Computed values of density of states near the Fermi level, change in volume per atom and distance to the site's neighbours: scandium-doped crystals

Listed below are 7 scandium-doped crystals with their density of states near the Fermi level, change in volume per atom and distance to the site's neighbours, as obtained from PBE+D3(BJ) calculations in GPAW.

```
crystal,crystal structure,defect,DOS within 0.4 eV of the Fermi level (states/eV per atom),change in volume (%),mean distance to neighbours (Å)
VMoSeS3,P3m1,"Sc-doped, cell of 24 atoms",0.378,2.3,2.5343
TaMoSeS3,P3m1,"Sc-doped, cell of 24 atoms",0.276,1.6,2.5166
TaNbSe2S2,P-6m2,"Sc-doped, cell of 24 atoms",0.587,1.5,2.5549
Nb4TeSe7,P3m1,"Sc-doped, cell of 36 atoms",0.706,1.1,2.6754
TiMoS4,P-6m2,"Sc-doped, cell of 24 atoms",0.171,0.7,2.4877
HfNbS4,P-3m1,"Sc-doped, cell of 24 atoms",0.378,-1.5,2.5161
VMoSe2S2,P-6m2,"Sc-doped, +2.4% biaxial strain in the (0001) plane, cell of 24 atoms",0.476,-1.7,2.5017
```

Where the distance to the site's neighbours is larger, the density of states near the Fermi level is mostly higher as well. The tendency does not hold in every case. Compare Sc-doped TaMoSeS3 and Sc-doped VMoSe2S2: the former has the larger distance to the site's neighbours (2.5166 Å against 2.5017 Å), but its density of states near the Fermi level is lower (0.276 states/eV per atom against 0.476 states/eV per atom).